CP2K 2026.2 calculations at the PBE level provide the work function and surface energy listed here for 11 films that contain niobium.

```
crystal        crystal structure    film  work function (eV)  surface energy (J/m²)
NbWO4(010)                  Cmmm   7.0 Å                 5.2                    1.0
TaNbN2(010)                 Imm2   4.3 Å                 4.9                    3.3
TaNbRu2(110)              P4/mmm   8.7 Å                 4.7                    2.4
TaNbSb2(010)                Imm2   7.5 Å                 4.6                    1.6
Nb3WSi8(010)                Immm  12.2 Å                 4.4                    1.9
Nb3Ga2(100)               P4/mbm   3.5 Å                 4.3                    2.3
TaNbC2(11-20)               R-3m   9.5 Å                 4.0                    3.2
Nb2AsP(010)                   Pc   9.6 Å                 4.0                    1.8
Ti2NbN3(001)                Immm   9.2 Å                 3.4                    2.4
ScNb(11-20)              WC type   6.1 Å                 3.1                    1.3
Ti2NbCN2(001)               Immm   4.6 Å                 3.1                    2.5
```

There is no clear link between work function and surface energy among these crystals.